### Maximum atomic spin moment and minimum direct gap of crystals of three elements

This table holds calculated maximum atomic spin moment and minimum direct gap for 8 crystals of three elements. The calculations used WC and were run in GPAW. Before these calculations, all structures had been relaxed with PBE. The mean atomic mass needs no calculation. It is fixed by the formula.

| crystal | structure | max. spin moment of an atom (μB) | mean atomic mass (u) | minimum direct gap (eV) |
|---|---|---|---|---|
| RbFeTe2 | C2/c | 2.84 | 99.1 | 0.453 |
| MgCr2O4 | Cmcm | 2.56 | 27.5 | 1.478 |
| FeHO2 | Pnma | 3.62 | 22.2 | 0.402 |
| GaFeO3 | R-3 | 3.85 | 34.7 | 0.854 |
| MgMn2O4 | Cmcm | 3.37 | 28.3 | 0.383 |
| Fe2PbO4 | Ama2 | 3.45 | 54.7 | 1.435 |
| ScFeO3 | R-3 | 3.86 | 29.8 | 1.109 |
| InFeO3 | R-3 | 3.85 | 43.7 | 0.808 |

ScFeO3 and MgCr2O4 mark the two ends of the maximum atomic spin moment range. The value is 3.86 μB for ScFeO3 and 2.56 μB for MgCr2O4. Knowing the mean atomic mass of a crystal here says little about its maximum atomic spin moment.